For each of 8 crystals that contain nitrogen, the table gives mean nearest-neighbour distance, formation energy and density. Values are results of PBEsol calculations carried out with VASP.

<table>
<tr><th>crystal</th><th>structure</th><th>mean nearest-neighbour distance (Å)</th><th>formation energy (eV/atom)</th><th>density (g/cm³)</th></tr>
<tr><td>BeCuN</td><td>P2_1/c</td><td>1.7329</td><td>−0.407</td><td>4.8</td></tr>
<tr><td>Al2In3AsP2N2</td><td>Pm</td><td>2.1898</td><td>−0.214</td><td>4.8</td></tr>
<tr><td>Zn2SiGeN4</td><td>Pc</td><td>1.8445</td><td>−0.634</td><td>5.5</td></tr>
<tr><td>Y2Nb2SeSN4</td><td>P3m1</td><td>2.1974</td><td>−1.461</td><td>5.9</td></tr>
<tr><td>ScZr3HfAlN2</td><td>P3m1</td><td>2.4527</td><td>−1.096</td><td>6.8</td></tr>
<tr><td>MgZnBiSbN4</td><td>I-4m2</td><td>2.2761</td><td>0.209</td><td>8.0</td></tr>
<tr><td>CdAgN</td><td>P6_3/mmc</td><td>2.4288</td><td>0.866</td><td>8.5</td></tr>
<tr><td>Zr3Hf2N5</td><td>C2/m</td><td>2.2379</td><td>−1.980</td><td>10.0</td></tr>
</table>

In general, the density is higher where the mean nearest-neighbour distance is larger. The relation is a tendency, not a rule. A counterexample is ScZr3HfAlN2 against Zr3Hf2N5: its mean nearest-neighbour distance is larger (2.4527 Å against 2.2379 Å), but its density of 6.8 g/cm³ is lower than the 10.0 g/cm³ of Zr3Hf2N5.